Calculations with PBEsol in Quantum ESPRESSO gave the substitution energy, maximum gap near the Fermi level and change in volume per atom shown here. The table contains 9 point defects in crystals that contain oxygen.

| crystal | crystal structure | defect | substitution energy (eV) | max. gap near the Fermi level (eV) | change in volume (%) |
|---|---|---|---|---|---|
| Sr2ZrHfO6 | I4/m | La-doped, cell of 30 atoms | 0.8 | 3.979 | 0.088 |
| Ba4Nb2O9 | P6_3/m | Pb-doped, cell of 30 atoms | 3.7 | 3.019 | −2.648 |
| GaInO3 | R32 | F-doped, cell of 40 atoms | 0.2 | 1.411 | 1.779 |
| LiNbO3 | R-3 | Mg-doped, cell of 40 atoms | 0.1 | 3.833 | −0.395 |
| MgZn2O3 | P3m1 | F-doped, cell of 24 atoms | 0.3 | 0.930 | 2.628 |
| BaZrO3 | cubic perovskite | Ca-doped, cell of 35 atoms | 0.7 | 3.228 | −0.558 |
| SrTiO3 | cubic perovskite | Ag-doped, cell of 40 atoms | 7.9 | 1.974 | −0.311 |
| Ba2TiSnO6 | Fm-3m | Ga-doped, cell of 40 atoms | 6.1 | 2.591 | 0.377 |
| TiSnPb2O6 | P4mm | Sc-doped, cell of 40 atoms | −3.5 | 2.400 | 0.441 |

- F-doped MgZn2O3 has the largest change in volume per atom, with 2.628 %. Pb-doped Ba4Nb2O9 has the smallest, with −2.648 %.
- A larger maximum gap near the Fermi level tends to go with a smaller change in volume per atom. The rule does not hold for every pair.
- La-doped Sr2ZrHfO6 and Pb-doped Ba4Nb2O9 form an exception. The maximum gap near the Fermi level of La-doped Sr2ZrHfO6 is 3.979 eV, against 3.019 eV for Pb-doped Ba4Nb2O9. The change in volume per atom of La-doped Sr2ZrHfO6 is 0.088 %, which is larger than the −2.648 % of Pb-doped Ba4Nb2O9.
- The mean change in volume per atom is −0.943 % for the 3 crystals that contain barium. It is 0.705 % for the remaining crystals.

All defects are neutral. Their energies refer to atoms exchanged with the pure elements.